**Defect formation energy and outward shift of the neighbours of cadmium vacancies, calculated values**

The following table reports calculated defect formation energy and outward shift of the neighbours for 15 cadmium vacancies. The calculations were made with PBE, and the unnamed code was used throughout.

```json
[
  {"crystal": "Cd3Ni3Au2", "crystal structure": "Pmmm", "defect": "Cd vacancy (next to 4 Au, 4 Cd and 4 Ni), cell of 31 atoms", "defect formation energy (eV)": 0.57, "mean outward shift of neighbours (Å)": -0.1},
  {"crystal": "Zn2Cd4PdPt", "crystal structure": "Pmm2", "defect": "Cd vacancy (site 1 of 4), cell of 31 atoms", "defect formation energy (eV)": 0.66, "mean outward shift of neighbours (Å)": -0.1},
  {"crystal": "CdPbTe2", "crystal structure": "R-3m", "defect": "Cd vacancy, cell of 27 atoms", "defect formation energy (eV)": 1.27, "mean outward shift of neighbours (Å)": 0.1},
  {"crystal": "Cd2AgCCl", "crystal structure": "P4mm", "defect": "Cd vacancy, cell of 29 atoms", "defect formation energy (eV)": 1.41, "mean outward shift of neighbours (Å)": 0.3},
  {"crystal": "Zn4Cd4Te7S", "crystal structure": "Cm", "defect": "Cd vacancy (site 3 of 4), cell of 31 atoms", "defect formation energy (eV)": 2.18, "mean outward shift of neighbours (Å)": -0.2},
  {"crystal": "MgCd4Te4S", "crystal structure": "Cm", "defect": "Cd vacancy (site 4 of 4), cell of 29 atoms", "defect formation energy (eV)": 2.73, "mean outward shift of neighbours (Å)": -0.3},
  {"crystal": "MgCd3HgTe5", "crystal structure": "Imm2", "defect": "Cd vacancy (site 2 of 3), cell of 29 atoms", "defect formation energy (eV)": 2.78, "mean outward shift of neighbours (Å)": -0.2},
  {"crystal": "Zn3Cd3TeSe3S2", "crystal structure": "P31m", "defect": "Cd vacancy, cell of 35 atoms", "defect formation energy (eV)": 3.03, "mean outward shift of neighbours (Å)": -0.2},
  {"crystal": "Cd6TeSe2S3", "crystal structure": "Cm", "defect": "Cd vacancy (site 6 of 6), cell of 35 atoms", "defect formation energy (eV)": 3.37, "mean outward shift of neighbours (Å)": 0.0},
  {"crystal": "MgCdSeS", "crystal structure": "P3m1", "defect": "Cd vacancy, cell of 35 atoms", "defect formation energy (eV)": 3.40, "mean outward shift of neighbours (Å)": -0.2},
  {"crystal": "Cd4SeS3", "crystal structure": "P3m1", "defect": "Cd vacancy (site 1 of 4), cell of 31 atoms", "defect formation energy (eV)": 3.77, "mean outward shift of neighbours (Å)": -0.1},
  {"crystal": "Cd2SeS", "crystal structure": "Pm", "defect": "Cd vacancy (site 2 of 8), cell of 31 atoms", "defect formation energy (eV)": 3.90, "mean outward shift of neighbours (Å)": 0.0},
  {"crystal": "CdS", "crystal structure": "I-4m2", "defect": "Cd vacancy, +2% biaxial strain in the (001) plane, cell of 31 atoms", "defect formation energy (eV)": 4.10, "mean outward shift of neighbours (Å)": 0.0},
  {"crystal": "Zn3CdO4", "crystal structure": "Cm", "defect": "Cd vacancy (site 2 of 2), cell of 31 atoms", "defect formation energy (eV)": 4.39, "mean outward shift of neighbours (Å)": 0.1},
  {"crystal": "Cd2GeSnO6", "crystal structure": "R3", "defect": "Cd vacancy (site 2 of 2), cell of 39 atoms", "defect formation energy (eV)": 4.82, "mean outward shift of neighbours (Å)": 0.1}
]
```

Comparison of the defect formation energy with the outward shift of the neighbours reveals no consistent tendency in either direction. The highest defect formation energy in the table belongs to the Cd vacancy in Cd2GeSnO6 (4.82 eV). The lowest is that of the Cd vacancy in Cd3Ni3Au2 (0.57 eV).

The defects are neutral, and their energies refer to atoms exchanged with the pure elements.